# Table of calculated density, minimum direct gap and mean nearest-neighbour distance: crystals that contain sodium

The table reports density, minimum direct gap and mean nearest-neighbour distance for 17 crystals that contain sodium. These values were not measured but calculated, with PBEsol in VASP. It should be kept in mind that the mean atomic mass follows from the formula and is not a calculated result.

| crystal | structure | density (g/cm³) | mean atomic mass (u) | minimum direct gap (eV) | mean nearest-neighbour distance (Å) |
|---|---|---|---|---|---|
| NaNb2HO6 | R3 | 4.293 | 31 | 2.93 | 1.77 |
| Na2CaSiO4 | I-42m | 2.936 | 22 | 4.43 | 1.89 |
| NaO | P4_2/mnm | 2.143 | 19 | 2.27 | 1.90 |
| Na3VO4 | I-42m | 2.571 | 23 | 4.06 | 1.94 |
| NaLiLa2Hf4O12 | P1 | 7.828 | 61 | 3.85 | 2.11 |
| NaLaZr2O6 | Imm2 | 5.473 | 44 | 3.84 | 2.14 |
| KNa2AuO2 | I4mm | 4.777 | 52 | 2.29 | 2.20 |
| Na4SiCS6 | C2 | 2.085 | 27 | 1.70 | 2.20 |
| Cs2NaGaF6 | Fm-3m | 4.843 | 47 | 6.11 | 2.20 |
| NaMgHCl2 | P2/m | 2.206 | 24 | 4.36 | 2.35 |
| NaNbS2 | P6_3/mmc | 4.294 | 45 | 1.41 | 2.56 |
| Na3Ag3As2 | R-3m | 4.976 | 68 | 0.43 | 2.76 |
| Na4AgCl5 | Immm | 2.914 | 38 | 2.94 | 2.76 |
| NaAg2IBr2 | P3m1 | 5.699 | 88 | 1.24 | 2.89 |
| RbNaS | P4/nmm | 2.856 | 47 | 2.42 | 2.98 |
| NaLi2Bi | Heusler | 4.923 | 61 | 0.54 | 3.00 |
| NaInICl | P4/mmm | 3.757 | 75 | 0.81 | 3.10 |

Values of the density range from 2.085 g/cm³ for Na4SiCS6 to 7.828 g/cm³ for NaLiLa2Hf4O12. Crystals with a higher density tend to have a higher mean atomic mass as well. The tendency does not hold for NaLaZr2O6 and NaInICl. With a density of 5.473 g/cm³, NaLaZr2O6 exceeds NaInICl (3.757 g/cm³), but its mean atomic mass, 44 u, is lower than that of NaInICl, 75 u. The lower density of NaInICl cannot be attributed to lighter atoms, since its atoms are heavier than those of NaLaZr2O6. It arises instead from a larger volume per atom, 33.2 Å³ against 13.4 Å³. Likewise, the density of NaNb2HO6 is higher than that of RbNaS (4.293 g/cm³ compared with 2.856 g/cm³), whereas its mean atomic mass is lower (31 u against 47 u). The lower density of RbNaS compared with NaNb2HO6 is due to its larger volume per atom, 27.2 Å³ against 11.8 Å³. This outweighs the heavier atoms of RbNaS.